The table covers 14 point defects in crystals that contain ruthenium. For each one it lists the outward shift of the neighbours and maximum shift of a host atom, as calculated in Quantum ESPRESSO 7.5 with PBEsol.

| crystal | crystal structure | defect | mean outward shift of neighbours (Å) | max. shift of a host atom (Å) |
|---|---|---|---|---|
| ZrRuP | P-62m | P vacancy (next to 6 Ru and 3 Zr), cell of 26 atoms | −0.03 | 0.44 |
| Ru4SiPb3 | R3 | Pb-on-Si antisite, cell of 32 atoms | 0.34 | 0.41 |
| TiRuO4 | P-42_1m | O vacancy (next to 1 Ru and 2 Ti), cell of 23 atoms | 0.24 | 0.33 |
| Al3Ru2 | I4/mmm | Al vacancy (next to 9 Al and 5 Ru), cell of 44 atoms | −0.04 | 0.25 |
| RuO2 | P4_2/mnm | Ru vacancy, cell of 23 atoms | 0.19 | 0.23 |
| LiRuN | P6_3mc | N vacancy, +1.6% biaxial strain in the (0001) plane, cell of 23 atoms | −0.06 | 0.22 |
| Ru4SiGe3 | R3 | Ru vacancy (next to 6 Ge, 6 Ru and 1 Si), cell of 31 atoms | −0.07 | 0.20 |
| Zr4Ru2N | Fd-3m | Zr vacancy (6-fold site), cell of 27 atoms | −0.15 | 0.15 |
| HgRu2Si | P4/mmm | Ru-on-Si antisite, cell of 32 atoms | 0.09 | 0.09 |
| RuReB4 | P-6m2 | B vacancy (site 1 of 2), cell of 23 atoms | −0.06 | 0.06 |
| AlCuRu | Fmmm | Ru-on-Cu antisite, cell of 24 atoms | 0.01 | 0.06 |
| TiAlIrRu | Cmm2 | Ir-on-Ru antisite, +3.6% biaxial strain in the (110) plane, cell of 32 atoms | 0.02 | 0.02 |
| AlRu | CsCl type | Ru-on-Al antisite, cell of 32 atoms | 0.00 | 0.02 |
| V2RuMo | Heusler | Mo-on-Ru antisite, cell of 32 atoms | 0.00 | 0.02 |

Knowing the maximum shift of a host atom of a crystal here tells you little about its outward shift of the neighbours. The mean maximum shift of a host atom is 0.09 Å for the 4 crystals that contain aluminium and 0.21 Å for all the others.